Effective hole mass and band gap across crystals of three elements

Table of effective hole mass and band gap for 8 crystals of three elements. The calculations were done in Quantum ESPRESSO with LDA. The crystal structures were relaxed beforehand with PBE+D3(BJ). Mean atomic mass comes straight from the formula, not from the calculations.

\begin{tabular}{lrrrr}
\hline
crystal & structure & hole mass (mₑ) & band gap (eV) & mean atomic mass (u) \\
\hline
B4PN3 & P-6m2 & 0.1 & 0.314 & 14.5 \\
Mo4TeSe7 & Pm & 1.0 & 0.597 & 88.7 \\
Sn3Se4S2 & R3 & 0.6 & 0.439 & 81.8 \\
WMo3S8 & P-6m2 & 0.7 & 0.702 & 60.7 \\
AlGaO3 & R3m & 1.2 & 1.871 & 28.9 \\
WTeSe & P-6m2 & 0.6 & 0.684 & 130.1 \\
HfPtS4 & P2/m & 0.6 & 0.567 & 83.6 \\
BiSbBr6 & C2 & 2.1 & 2.165 & 101.3 \\
\hline
\end{tabular}

The band gap of BiSbBr6 is largest in the table at 2.165 eV, while that of B4PN3 is smallest at 0.314 eV. There is a general tendency for a larger band gap to come with a larger effective hole mass. Compare WMo3S8 with Mo4TeSe7: band gap is 0.702 eV and 0.597 eV, effective hole mass is 0.7 mₑ and 1.0 mₑ. So WMo3S8 has the larger band gap but the smaller effective hole mass.